## Density and volume per atom for crystals that contain carbon

The table holds calculated density and volume per atom. It covers 12 crystals that contain carbon. The method is SevenNet-0+D3(BJ), and the program is SevenNet. The mean atomic mass is not a result of the calculations. It follows from the formula.

| crystal | structure | mean atomic mass (u) | density (g/cm³) | volume per atom (Å³) |
|---|---|---|---|---|
| CaC2 | I4/mmm | 21 | 2.270 | 15.630 |
| HfSi6C7 | R3m | 31 | 4.666 | 10.959 |
| H4CN2O | P-42_1m | 8 | 1.410 | 8.840 |
| RbCdHCO3 | P-6m2 | 37 | 4.110 | 14.943 |
| SiC | R3m | 20 | 3.242 | 10.268 |
| H8C13O | P2/c | 8 | 1.487 | 9.150 |
| BC2N | Pmm2 | 12 | 3.464 | 5.853 |
| TiSiCO6 | P2 | 20 | 2.509 | 13.530 |
| SnC | P6_3mc | 65 | 6.723 | 16.143 |
| CdCO3 | R-3c | 34 | 4.882 | 11.729 |
| SiSnCO6 | P2 | 28 | 3.493 | 13.459 |
| CO2 | P3_221 | 15 | 3.395 | 7.175 |

The density ranges from 1.410 g/cm³ for H4CN2O to 6.723 g/cm³ for SnC. The densities mostly follow the mean atomic masses. A crystal with a higher mean atomic mass usually has a higher density. CaC2 and BC2N are one exception to this. The mean atomic mass of CaC2 is higher (21 u against 12 u). Its density is lower (2.270 g/cm³ against 3.464 g/cm³). Compared with BC2N, the crystal CaC2 has heavier atoms and a lower density. More room per atom explains this. The volumes per atom are 15.630 Å³ for CaC2 and 5.853 Å³ for BC2N. For the 3 crystals that contain hydrogen, the density averages 2.336 g/cm³. For all others it averages 3.849 g/cm³.